Crystals of three elements, mean nearest-neighbour distance and density from calculation

The mean nearest-neighbour distance and density of 16 crystals of three elements were calculated with PET-OMAD-S+D3(BJ) in UPET and are tabulated below. Unlike the other quantities, the mean atomic mass is taken from the formula rather than calculated.

```
crystal           mean atomic mass (u)  mean nearest-neighbour distance (Å)  density (g/cm³)
LiBO2 (I-42d)                       12                                1.592             2.94
NaSbF6 (Fm-3m)                      32                                1.952             2.94
HfSi2O6 (C222)                      37                                1.653             3.64
ZnGa2S4 (I-42m)                     48                                2.280             4.06
YHO2 (Pnma)                         30                                1.460             4.41
Mg3ZnO4 (C2/m)                      25                                2.089             4.55
CuScO2 (R-3m)                       35                                1.877             4.75
GaAlN2 (Pmc2_1)                     31                                1.895             4.82
Ga2SbP (P-4m2)                      73                                2.428             5.22
InAlSb2 (P3m1)                      96                                2.676             5.23
InAlSb2 (Pmn2_1)                    96                                2.669             5.23
SrMg2Bi2 (P-3m1)                   111                                2.976             6.20
AlIn3N4 (Cm)                        53                                2.011             6.40
AlIn2N3 (P-3m1)                     50                                2.182             7.60
Ba2HfO4 (I4/mmm)                    74                                2.219             7.64
AlBiO3 (R3c)                        57                                1.969             8.79
```

A higher mean atomic mass tends to go with a larger mean nearest-neighbour distance. Although the mean atomic mass of HfSi2O6 is higher than that of Mg3ZnO4 (37 u against 25 u), its mean nearest-neighbour distance is smaller (1.653 Å against 2.089 Å). Of the crystals listed, SrMg2Bi2 has the largest mean nearest-neighbour distance (2.976 Å) and YHO2 the smallest mean nearest-neighbour distance (1.460 Å).